A table of films that contain manganese with their maximum atomic spin moment and work function

Below are 11 films that contain manganese. Their maximum atomic spin moment and work function come from RPBE calculations carried out in VASP. The structures used here had first been relaxed with PBE.

```
crystal         crystal structure                     film  max. spin moment of an atom (μB)  work function (eV)
MnPt3(111)             Cu3Au type                    4.5 Å                             4.041                 5.0
MnP(001)                        –    9 Å, P at the surface                             2.442                 4.8
Mn3AsP2(001)                    –   9 Å, As at the surface                             2.566                 4.7
Mn3SbP2(001)                    –   9 Å, Sb at the surface                             2.759                 4.6
MnFeTe2(11-20)              P-3m1                    8.3 Å                             3.843                 4.6
Nb5V2Mn3(010)                   –   11 Å, V at the surface                             2.059                 4.5
Mn3BP2(001)                     –    9 Å, B at the surface                             2.139                 4.4
MnZnPd2(110)                 Pmmm                    9.0 Å                             4.055                 4.4
MnAlAu2(110)              Heusler                    4.5 Å                             4.145                 4.4
Nb5Mn3Fe2(010)                  –  11 Å, Fe at the surface                             1.966                 4.1
MgMnGe(100)                P4/nmm                    3.9 Å                             3.254                 3.9
```

Knowing the maximum atomic spin moment of a crystal in this table says little about its work function. Among these crystals, MgMnGe(100) has the smallest work function, 3.9 eV, while that of MnPt3(111) is largest, 5.0 eV.